## Calculated work function and density of states near the Fermi level for films that contain nickel

Computed values of the work function and density of states near the Fermi level are given for 10 films that contain nickel. We used PW91 within VASP. We used structures relaxed previously with PBEsol.

```
crystal	crystal structure	film	work function (eV)	DOS within 0.2 eV of the Fermi level (states/eV per atom)
Li4NiPdAs4(100)	C2/m	18.9 Å	3.4	0.2
NiBi(10-10)	NiAs type	10.7 Å	4.2	0.7
LuNi2B2C(100)	I4/mmm	6.9 Å	4.3	0.5
TiNiGe2(100)	Pmn2_1	7.7 Å	4.3	0.6
HfCoNiSi2(100)	I-4m2	7.4 Å	4.5	0.7
Mn2NiSi(100)	I-4m2	5.4 Å	4.5	1.1
Ni2PtSi3(001)	–	8 Å, Pt at the surface	4.7	0.4
Ni3Pd2(100)	–	7 Å, Pd at the surface	5.0	1.7
NiPd(10-10)	R-3m	6.1 Å	5.0	1.6
Ni3PdPt(100)	–	7 Å, Pt at the surface	5.3	1.7
```

In most cases, the crystals with a larger work function also have a higher density of states near the Fermi level. Compare Ni2PtSi3(001) with NiBi(10-10). The work function is larger for Ni2PtSi3(001) (4.7 eV against 4.2 eV). The density of states near the Fermi level is lower for Ni2PtSi3(001) (0.4 states/eV per atom against 0.7 states/eV per atom). Ni3PdPt(100) has the largest work function in the table, at 5.3 eV. Li4NiPdAs4(100) has the smallest, at 3.4 eV.